Worked example with crystals that contain palladium and their density and mean nearest-neighbour distance

For this exercise we took 12 crystals that contain palladium and calculated their density and mean nearest-neighbour distance with PBEsol, using VASP. The results are in the table. Note for beginners: the mean atomic mass was obtained from the chemical formula alone, not from the calculations.

```
crystal        structure  density (g/cm³)  mean nearest-neighbour distance (Å)  mean atomic mass (u)
BaPd2AsP          P4/mmm            7.285                                2.658                    91
In3AuPd4           P-6m2           11.088                                2.777                   121
V3Pd               Pm-3n            8.031                                2.445                    65
Pd3Pt5            I4/mmm           18.171                                2.755                   162
In4Cu7Pd           P-3m1            9.472                                2.613                    84
Pd2Si              P-62m            9.607                                2.460                    80
Pd3PtSe8             R-3            8.218                                2.538                    96
FeCo2NiPd4            Pm           10.654                                2.553                    82
PdO          zinc blende            7.388                                2.075                    61
Cs2AgPdF6          Fm-3m            5.868                                2.300                    59
ZnAlPd      half-Heusler            6.546                                2.539                    66
Au3Pd5Sn8             Pm           10.431                                2.729                   130
```

The mean nearest-neighbour distance was largest for In3AuPd4 at 2.777 Å and smallest for PdO at 2.075 Å. As a rule, a larger mean nearest-neighbour distance went along with a higher mean atomic mass in this table. The rule was a tendency, and it had exceptions. Not all crystals followed this. Compared with Pd3PtSe8, In4Cu7Pd had a larger mean nearest-neighbour distance, 2.613 Å against 2.538 Å, and still a lower mean atomic mass, 84 u against 96 u.